For 9 crystals of space group Imma, the lattice parameter a, effective electron mass and band gap were computed with PBEsol in the unnamed code. The table shows them.

| crystal | a (Å) | electron mass (mₑ) | band gap (eV) |
|---|---|---|---|
| LiWSbO6 | 7.14 | 1.03 | 2.83 |
| BaHfTi2O7 | 6.88 | 1.01 | 2.59 |
| LiWAsO6 | 6.76 | 1.08 | 2.43 |
| LiTaTeO6 | 7.23 | 0.63 | 2.32 |
| BaHfSn2O7 | 7.19 | 0.31 | 2.22 |
| LiWBiO6 | 7.35 | 0.82 | 1.43 |
| ScInN2 | 6.49 | 0.15 | 0.72 |
| PtSnS4 | 7.11 | 0.44 | 0.65 |
| LiBiTeO6 | 7.27 | 0.37 | 0.32 |

- The effective electron mass ranges from 0.15 mₑ for ScInN2 to 1.08 mₑ for LiWAsO6.
- In most cases, the crystal with the larger band gap also has the larger effective electron mass.
- BaHfSn2O7 and PtSnS4 go against this. The band gap of BaHfSn2O7 is larger (2.22 eV against 0.65 eV), but its effective electron mass is smaller (0.31 mₑ against 0.44 mₑ).
- Down one group, with the rest of the formula fixed, the effective electron mass falls at each step: LiWAsO6 1.08 mₑ, LiWSbO6 1.03 mₑ, LiWBiO6 0.82 mₑ.
- Split the table by whether the crystals contain tungsten: the 3 that do average 0.98 mₑ in effective electron mass, the others 0.48 mₑ.

PBEsol usually gives band gaps smaller than the measured values.